This table covers 10 crystals that contain magnesium. For each crystal it gives maximum zone-centre phonon frequency without LO shift, longitudinal speed of sound and Debye temperature. The values come from PBE calculations run in VASP.

```
crystal    structure  max. phonon at Γ, no LO shift (cm⁻¹)  longitudinal speed of sound (km/s)  elastic Debye temperature (K)
MgHgSe2         P3m1                                 255.2                                3.37                          175.9
MgCd4TeS4      I-4m2                                 324.2                                4.01                          214.1
MgZnCdO3        Imm2                                 530.7                                5.54                          355.7
Mg4ZnSe5        I4/m                                 223.0                                5.09                          360.3
MgPdO2          Pmna                                 607.1                                5.75                          368.0
MgZn2O3         P3m1                                 565.1                                6.32                          441.1
MgSnN2           R3m                                 642.9                                6.16                          453.7
MgGa4CdO8      F-43m                                 708.1                                6.53                          491.1
Mg2TiSiO6         R3                                 704.2                                8.99                          785.6
MgBe3O4        I-42m                                 786.2                               10.30                          957.3
```

Of all crystals in the table, MgBe3O4 has the highest longitudinal speed of sound, with 10.30 km/s. MgHgSe2 has the lowest, with 3.37 km/s. Sorting by longitudinal speed of sound gives a rough picture of the Debye temperature. Crystals with a higher longitudinal speed of sound mostly also have a higher Debye temperature.

Compare MgZnCdO3 with Mg4ZnSe5. The longitudinal speed of sound is 5.54 km/s for MgZnCdO3 and 5.09 km/s for Mg4ZnSe5, so it is higher for MgZnCdO3. The Debye temperature is 355.7 K for MgZnCdO3 and 360.3 K for Mg4ZnSe5, which is lower for MgZnCdO3. Consider the 6 crystals that contain oxygen. Their longitudinal speed of sound averages 7.24 km/s. The remaining crystals average 4.66 km/s.